Table: surface energy, mean nearest-neighbour distance and work function for films with (11-20) faces

For 12 films with (11-20) faces, the surface energy, mean nearest-neighbour distance and work function were computed with PBEsol in Quantum ESPRESSO 7.5. The table shows them.

| crystal | crystal structure | film | surface energy (J/m²) | mean nearest-neighbour distance (Å) | work function (eV) |
|---|---|---|---|---|---|
| BaHfO2(11-20) | R3m | 7.3 Å | 0.16 | 2.110 | 2.30 |
| BaTl2(11-20) | P6_3/mmc | 10.5 Å | 0.65 | 3.269 | 3.57 |
| Zr3HfN4(11-20) | P-6m2 | 4.7 Å | 2.79 | 2.107 | 3.69 |
| HfN(11-20) | NiAs type | 9.4 Å | 2.89 | 2.167 | 4.08 |
| TiMoN2(11-20) | P-6m2 | 7.1 Å | 2.95 | 2.054 | 4.09 |
| NbN(11-20) | WC type | 5.9 Å | 3.17 | 2.102 | 4.09 |
| Ti2NiPtGe2(11-20) | R3m | 6.1 Å | 2.24 | 2.386 | 4.34 |
| FePd(11-20) | R-3m | 5.4 Å | 2.02 | 2.488 | 4.53 |
| Ni2Pd(11-20) | P-3m1 | 5.2 Å | 2.21 | 2.399 | 4.72 |
| TiB2(11-20) | P6/mmm | 10.6 Å | 4.46 | 1.929 | 4.76 |
| CoPtSi4(11-20) | R-3m | 3.9 Å | 1.59 | 2.281 | 4.82 |
| MoB2(11-20) | R-3m | 6.0 Å | 3.33 | 1.881 | 4.87 |

BaTl2(11-20) has the largest mean nearest-neighbour distance in the table (3.269 Å). The smallest mean nearest-neighbour distance belongs to MoB2(11-20) (1.881 Å). In most cases, the crystal with the higher surface energy has the smaller mean nearest-neighbour distance. Not every pair follows the tendency. Ni2Pd(11-20) has a higher surface energy than BaHfO2(11-20) (2.21 J/m² against 0.16 J/m²), yet its mean nearest-neighbour distance of 2.399 Å is larger than the 2.110 Å of BaHfO2(11-20).